Below are 13 point defects in crystals that contain nitrogen. For each one, the table gives maximum atomic spin moment and gap between filled and empty levels. The values come from HSE06 calculations in VASP 6.6.1. The crystal structures were relaxed beforehand with PBEsol.

```
crystal	crystal structure	defect	max. spin moment of an atom (μB)	gap between filled and empty levels (eV)
YScInN3	P3m1	Y vacancy, cell of 23 atoms	0.314	0.000
Si3Ge3N8	Pm	In-doped, cell of 28 atoms	0.241	0.000
AlSnHN2	P-6m2	Al-on-Sn antisite, cell of 30 atoms	0.119	0.000
NiCN2	Cmcm	C-on-N antisite, cell of 32 atoms	1.566	0.000
Li4NF	I4_1/a	F interstitial, cell of 25 atoms	0.264	0.000
Cs2LiIrC6N6	Fm-3m	Cs vacancy, cell of 31 atoms	0.266	0.000
Ge2SiN4	P2_1/m	Al-doped, cell of 28 atoms	0.218	0.000
Al3InN4	P3m1	N vacancy (site 1 of 4), cell of 31 atoms	0.052	0.143
Li3N	P6/mmm	Li vacancy (2-fold site), cell of 31 atoms	0.360	0.572
ScAlN2	P4/mmm	N interstitial, cell of 33 atoms	0.240	0.586
Si5GeN8	I-4	N vacancy (next to 1 Ge and 2 Si), cell of 27 atoms	0.176	1.222
Si2GeSn3N8	Pm	6.25% C	0.409	1.874
Si2GeN4	P2_1/m	N interstitial, cell of 29 atoms	0.589	2.876
```

Knowing the maximum atomic spin moment of a crystal here does not help to guess its gap between filled and empty levels.